Calculated ionisation energy, electron affinity and band gap of films that contain oxygen

Calculations with PBEsol in CP2K give the ionisation energy, electron affinity and band gap of the 14 films that contain oxygen collected in the table. The geometries were not relaxed with the method used here but beforehand with PBE.

```
crystal,crystal structure,film,ionisation energy (eV),electron affinity (eV),band gap (eV)
Lu2O3(0001),P-3m1,17.3 Å,6.5,2.9,3.592
PbSbClO2(100),Cmcm,5.7 Å,6.4,4.5,1.956
MgSn2O3(010),P2_1/m,8.0 Å,4.6,3.2,1.402
HfSnO4(010),Cmmm,6.9 Å,7.7,5.3,2.366
LaLuO3(11-20),P3m1,5.6 Å,4.0,1.4,2.621
ZrHfO4(001),P2_1/c,10.8 Å,6.7,3.2,3.520
TaVO5(100),Pmn2_1,3.8 Å,7.1,4.9,2.194
YNbO4(100),P2_1,10.4 Å,6.9,4.0,2.873
Rb2O(10-11),R-3m,7.3 Å,1.8,1.4,0.445
ScAlO3(001),C2/m,11.5 Å,6.5,3.2,3.288
ZrO2(100),Pca2_1,10.6 Å,7.2,3.6,3.665
PbAs2O6(11-20),P-31m,10.0 Å,7.1,4.5,2.628
AlAgO2(11-20),R-3m,8.7 Å,5.4,4.1,1.306
ZnSnO3(0001),R-3,4.8 Å,7.0,4.6,2.351
```

Compare Lu2O3(0001) and PbSbClO2(100). Their ionisation energy is almost equal, at 6.5 eV and 6.4 eV, whereas the electron affinity is 2.9 eV for the one and 4.5 eV for the other. As a rule, though not always, the crystals whose ionisation energy is higher are also those whose electron affinity is larger. The tendency has exceptions. One is ZrHfO4(001), which has a higher ionisation energy than AlAgO2(11-20) (6.7 eV against 5.4 eV) but an electron affinity of 3.2 eV, smaller than the 4.1 eV of AlAgO2(11-20).